Given: the volume per atom and formation energy of 18 crystals of four elements, as calculated with r2SCAN+rVV10 in VASP 6.6.1. The mean atomic mass follows directly from the formula and is not a calculated value.

```
crystal	volume per atom (Å³)	formation energy (eV/atom)	mean atomic mass (u)
Ba2ZnWO6 (Fm-3m)	13.30	-2.79	61.99
V2TeI2O (P4mm)	22.96	-1.04	83.21
MgZn8CdSe10 (Pm)	23.36	-0.86	72.47
HfPtTeSe3 (Pm)	24.91	-0.84	123.01
WMoSe2S2 (Pm)	19.36	-0.84	83.64
ZrMoTe2S2 (P-6m2)	22.63	-0.76	84.42
Ga3B3PN5 (P3m1)	9.81	-0.51	28.55
Mo4Te5Se2S (Cm)	23.52	-0.47	100.98
TiTaSi3Ge (C222)	14.59	-0.45	64.28
NbWTe3S (P3m1)	24.36	-0.43	115.27
NiIClO8 (R3)	13.52	-0.28	31.73
GeBi2Sb2I2 (R-3m)	33.35	-0.21	141.13
Hg4SnTeS4 (R3m)	22.72	-0.18	117.69
Ga2GeBi2Te7 (P3m1)	30.28	-0.18	126.94
GaB5SbN5 (P3m1)	10.06	-0.17	26.30
Ge4TeSe2S (Pm)	24.30	-0.17	76.02
GeAs4Te6S (P-3m1)	26.80	-0.02	97.50
GaBPN (Pmm2)	16.38	0.40	31.38
```

GaBPN has the highest formation energy in the table, 0.40 eV/atom. Ba2ZnWO6 has the lowest formation energy, -2.79 eV/atom. No clear link between formation energy and volume per atom appears in these data. For the 3 crystals that contain oxygen, the mean formation energy is -1.37 eV/atom. For the rest it is -0.38 eV/atom.